## Calculated density and effective electron mass for crystals that contain tin

The table below covers 11 crystals that contain tin. Its columns give the density and effective electron mass. None of these values was measured. They come from r2SCAN+rVV10 calculations in VASP 6.6.1.

| crystal | density (g/cm³) | electron mass (mₑ) |
|---|---|---|
| Sn3N4 (I-43d) | 6.69 | 0.10 |
| SnO2 (Pbcn) | 7.08 | 0.21 |
| GeSnTeS (R3m) | 5.57 | 0.23 |
| SnPbO3 (cubic perovskite) | 9.21 | 0.27 |
| SnO (Cmce) | 6.41 | 0.30 |
| Sn8TeS7 (Cm) | 5.21 | 0.31 |
| Si3GeSn2N8 (Pm) | 4.88 | 0.34 |
| SnICl (Pnma) | 4.92 | 0.48 |
| MgSnO2 (P4mm) | 4.21 | 0.49 |
| SnI2 (Pnma) | 5.17 | 0.51 |
| PbSnS2 (P3m1) | 5.17 | 0.54 |

The density and the effective electron mass mostly move in opposite directions here. Where the density is higher, the effective electron mass is usually smaller. SnI2 and Si3GeSn2N8 break the pattern. SnI2 has the higher density, at 5.17 g/cm³ against 4.88 g/cm³. Its effective electron mass, 0.51 mₑ, is larger than the 0.34 mₑ of Si3GeSn2N8.

Of all crystals here, PbSnS2 has the largest effective electron mass: 0.54 mₑ. Sn3N4 has the smallest effective electron mass: 0.10 mₑ. Compare Sn8TeS7 with SnI2. The density is almost equal (5.21 g/cm³ and 5.17 g/cm³). The effective electron mass is not: 0.31 mₑ for Sn8TeS7, 0.51 mₑ for SnI2.